## Crystals of four elements: calculated formation energy, bulk modulus and density

Below are 8 crystals of four elements. For each one, unnamed-code calculations at the PBEsol level give the formation energy, bulk modulus and density shown.

| crystal | formation energy (eV/atom) | bulk modulus (GPa) | density (g/cm³) |
|---|---|---|---|
| Li4Ag2PbBi (R3m) | -0.338 | 46.2 | 7.37 |
| BaAuSi2Ge (I4mm) | -0.469 | 79.0 | 7.40 |
| Ga3In2As2N3 (C2) | -0.165 | 108.8 | 6.22 |
| LaNiBP (P4/nmm) | -0.747 | 115.4 | 6.21 |
| Ti2VWSi4 (Pmm2) | -0.425 | 174.2 | 6.52 |
| Ti2GeSnO8 (Pmmm) | -2.391 | 216.7 | 5.42 |
| Ti2RuMoN2 (Imm2) | -0.878 | 259.5 | 7.80 |
| Hf2TiMoN4 (I4/mmm) | -1.477 | 300.4 | 10.95 |

As the formation energy rises, the bulk modulus tends to fall. Ga3In2As2N3 does not fit this tendency: its formation energy is higher than that of Li4Ag2PbBi (-0.165 eV/atom against -0.338 eV/atom), yet its bulk modulus is higher, 108.8 GPa against 46.2 GPa.